Results for crystals of space group P3m1 that contain iodine: mean nearest-neighbour distance and density

The table lists mean nearest-neighbour distance and density for 7 crystals of space group P3m1 that contain iodine, calculated with MACE-MPA-0+D3(BJ) in MACE. The mean atomic mass is not a result of the calculations, but follows directly from the chemical formula.

| crystal | mean atomic mass (u) | mean nearest-neighbour distance (Å) | density (g/cm³) |
|---|---|---|---|
| PbI2 | 153.67 | 3.25 | 6.00 |
| In4I3Cl | 109.43 | 3.07 | 4.85 |
| Ag4I3Cl | 105.95 | 2.78 | 5.94 |
| CuI | 95.22 | 2.58 | 6.25 |
| Zn2AsI | 83.15 | 2.50 | 4.99 |
| Zn2PI | 72.16 | 2.41 | 4.73 |
| MgZnPI | 61.89 | 2.43 | 3.89 |

In mean nearest-neighbour distance, the table spans from Zn2PI, at 2.41 Å, up to PbI2, at 3.25 Å. There is a general tendency for a higher mean atomic mass to go with a larger mean nearest-neighbour distance. The tendency does not hold for Zn2PI and MgZnPI. Although the mean atomic mass of Zn2PI is higher (72.16 u compared with 61.89 u), its mean nearest-neighbour distance of 2.41 Å is smaller than the 2.43 Å of MgZnPI.